**Calculated minimum direct gaps for crystals that contain arsenic**

This table collects 9 crystals that contain arsenic. Their minimum direct gaps were calculated with VASP at the evGW@r2SCAN level. Before these calculations, the crystal structures had been relaxed with r2SCAN. Mean atomic masses are taken from the formulas and are not part of the calculated output.

```
crystal     structure  mean atomic mass (u)  minimum direct gap (eV)
Al3As2N         I-4m2                 40.80                    1.309
Ag6AsPS8           Pm                 63.10                    2.077
AlCdAsSe          R3m                 73.32                    2.363
Ga3InAs4        P-43m                 77.96                    1.062
Ag3AsS4         I-42m                 65.85                    1.676
AlAs      zinc blende                 50.95                    3.437
K3AsS4          I-42m                 40.06                    5.512
AlHgAsSe          R3m                 95.37                    1.223
AlAs         wurtzite                 50.95                    2.976
```

The minimum direct gap mostly runs against the mean atomic mass: when the mean atomic mass is higher, the minimum direct gap is usually smaller. An example that goes the other way: the mean atomic mass of AlCdAsSe (73.32 u) is higher than that of Al3As2N (40.80 u), and still AlCdAsSe has a larger minimum direct gap, 2.363 eV compared with 1.309 eV. For Al3As2N and K3AsS4 the mean atomic mass is almost the same (40.80 u versus 40.06 u), yet the minimum direct gap of Al3As2N is 1.309 eV and that of K3AsS4 is 5.512 eV. The minimum direct gap spans from 1.062 eV for Ga3InAs4 up to 5.512 eV for K3AsS4. These calculations cover properties, not whether a crystal can be made, and some of the crystals listed are purely hypothetical.